Listed here are 11 crystals of space group Pmm2 together with their minimum optical phonon frequency, transverse speed of sound and formation energy. The values come from PBEsol calculations run in VASP.

```
crystal,min. optical phonon at Γ (cm⁻¹),transverse speed of sound (km/s),formation energy (eV/atom)
Al5InP6,65.4,3.9,-0.506
GaInAsP,66.7,2.7,-0.252
CrMoN2,185.9,4.9,-0.607
ScAgTeS,65.6,2.3,-0.936
NiAg5Sn2,45.8,1.8,-0.010
InCuSeS,54.4,2.1,-0.453
NiIrSiGe,95.9,2.7,-0.418
AlGaPN,149.9,4.1,-0.524
NiIrSi2,128.4,3.1,-0.592
LuZrHf2,69.3,2.2,0.031
YAgTeS,65.6,2.2,-1.074
```

On the whole, the transverse speed of sound and the minimum optical phonon frequency rise together: a higher transverse speed of sound mostly goes with a higher minimum optical phonon frequency. The trend does not hold for Al5InP6 and LuZrHf2. Although Al5InP6 has a higher transverse speed of sound (3.9 km/s versus 2.2 km/s), its minimum optical phonon frequency is lower, at 65.4 cm⁻¹ compared with 69.3 cm⁻¹. Of the crystals listed, 3 contain silver. Their mean minimum optical phonon frequency is 59.0 cm⁻¹, compared with 102.0 cm⁻¹ for the others.